### Crystals that contain titanium: minimum direct gaps from calculations

For 10 crystals that contain titanium we calculated the minimum direct gaps with G0W0@PBE in VASP, and the table collects the results. The crystal structures were relaxed beforehand with LDA, and these calculations start from those structures. The column with the mean atomic mass needs no calculation at all. You can read it off the formula.

```
crystal                minimum direct gap (eV)  mean atomic mass (u)
TiO2 (rutile)                            3.320                 26.62
SrSc2TiO6 (R3)                           5.445                 32.14
KLaTi2O6 (P4/mmm)                        3.613                 36.97
HfTiO4 (P2_1/c)                          3.841                 48.39
HfTiO4 (Pc)                              4.903                 48.39
BaSrTiSnO6 (F-43m)                       5.068                 48.75
TiSnS4 (I-4)                             2.427                 49.14
TiSi3Ge4 (P-43m)                         0.883                 52.83
TiBr2O (P4/mmm)                          2.201                 55.92
TiPtGe (half-Heusler)                    2.313                105.19
```

In general, a higher mean atomic mass comes with a smaller minimum direct gap in this table, with some exceptions. One pair that breaks the pattern is BaSrTiSnO6 and TiO2. The mean atomic mass of BaSrTiSnO6 is 48.75 u and that of TiO2 is 26.62 u, yet the minimum direct gap of BaSrTiSnO6, 5.068 eV, is larger than the 3.320 eV of TiO2. If we split the table, the 7 crystals that contain oxygen average 4.056 eV in minimum direct gap, and the others average 1.874 eV. BaSrTiSnO6 (48.75 u) and TiSnS4 (49.14 u) are close in mean atomic mass. In minimum direct gap they are clearly apart, at 5.068 eV and 2.427 eV. If you scan the minimum direct gap column, the top value belongs to SrSc2TiO6 with 5.445 eV and the bottom value to TiSi3Ge4 with 0.883 eV.